Crystals that contain oxygen: density and mean nearest-neighbour distance

Calculations with PET-OMat-S in UPET were carried out for 7 crystals that contain oxygen. The table lists the resulting density and mean nearest-neighbour distance. The mean atomic mass was not a result of the calculations. It followed from the chemical formula.

```
crystal,density (g/cm³),mean atomic mass (u),mean nearest-neighbour distance (Å)
ScTaSn2O6 (P4/mmm),6.8,55.93,2.15
GeSnO4 (Pmn2_1),6.3,42.56,1.96
MnInO3 (P6_3/mmc),5.9,43.55,2.01
BaCo2CO (Fmmm),5.4,56.64,2.09
MgZn4O5 (I-4m2),4.9,36.58,2.00
Mg2ZnCdO4 (Cm),4.5,36.30,2.02
AlGa2P3O12 (C2),3.1,25.07,1.59
```

In most cases, the crystals with the larger mean nearest-neighbour distance also showed the higher mean atomic mass. Mg2ZnCdO4 and GeSnO4 went against this trend. Mg2ZnCdO4 had the larger mean nearest-neighbour distance of the two (2.02 Å against 1.96 Å), yet its mean atomic mass was lower: 36.30 u against 42.56 u. The largest mean nearest-neighbour distance in the table belonged to ScTaSn2O6, at 2.15 Å, and the smallest to AlGa2P3O12, at 1.59 Å.